**Films that contain selenium and their calculated density of states near the Fermi level, work function and net spin moment per atom**

The table below lists the density of states near the Fermi level, work function and net spin moment per atom of 19 films that contain selenium, all of which were calculated with PBE in Quantum ESPRESSO 7.5.

\begin{tabular}{lrrrrr}
\hline
crystal & crystal structure & film & DOS within 0.2 eV of the Fermi level (states/eV per atom) & work function (eV) & net moment per atom (μB) \\
\hline
SrCo2SeC(100) & I4mm & 5.4 Å & 0.63 & 3.4 & 0.024 \\
TiCrSe2(10-10) & P-3m1 & 12.7 Å & 0.50 & 4.4 & 0.990 \\
MnCrSe2(10-10) & P-3m1 & 9.9 Å & 0.57 & 4.6 & 1.965 \\
CoSe2(001) & Pa-3 & 8.8 Å & 0.50 & 4.6 & 0.133 \\
CrNiTeSe(11-20) & – & 8 Å, Se at the surface & 0.74 & 4.8 & 0.685 \\
MnCuSe2(11-20) & R-3m & 7.4 Å & 0.34 & 4.8 & 1.000 \\
FeCo2Se4(001) & C2/m & 16.1 Å & 0.78 & 4.9 & 0.226 \\
Cu3SeO2(101) & – & 8 Å, Se at the surface & 0.46 & 4.9 & 0.046 \\
Fe3Se4(010) & C2/m & 6.8 Å & 0.73 & 4.9 & 0.685 \\
Mn3Zn3Te4Se2(10-10) & – & 11 Å, Se at the surface & 0.31 & 5.0 & 1.227 \\
Fe2TeSe(11-20) & P-6m2 & 8.0 Å & 1.33 & 5.0 & 1.754 \\
Co3Te4Se2(010) & – & 9 Å, Se at the surface & 0.74 & 5.0 & 0.162 \\
Co3Se4(001) & C2/m & 16.1 Å & 0.81 & 5.0 & 0.150 \\
Ti3Nb3Se2O10(100) & – & 10 Å, Se at the surface & 0.50 & 5.1 & 0.096 \\
CoAuSe4(010) & P2\_1/c & 12.0 Å & 0.57 & 5.1 & 0.093 \\
Cr3Se4(001) & C2/m & 5.7 Å & 0.90 & 5.1 & 0.225 \\
V2SeO3(100) & – & 9 Å, Se at the surface & 0.46 & 5.2 & 0.349 \\
V3Mn3Se2O10(100) & – & 10 Å, Se at the surface & 0.38 & 5.4 & 0.677 \\
Ti3Se2O4(001) & – & 9 Å, Se at the surface & 0.43 & 5.4 & 0.089 \\
\hline
\end{tabular}

No evident connection between the work function and the net spin moment per atom can be read from the table. Averaged over the 4 crystals that contain manganese, the net spin moment per atom comes to 1.217 μB, compared with 0.380 μB for the others.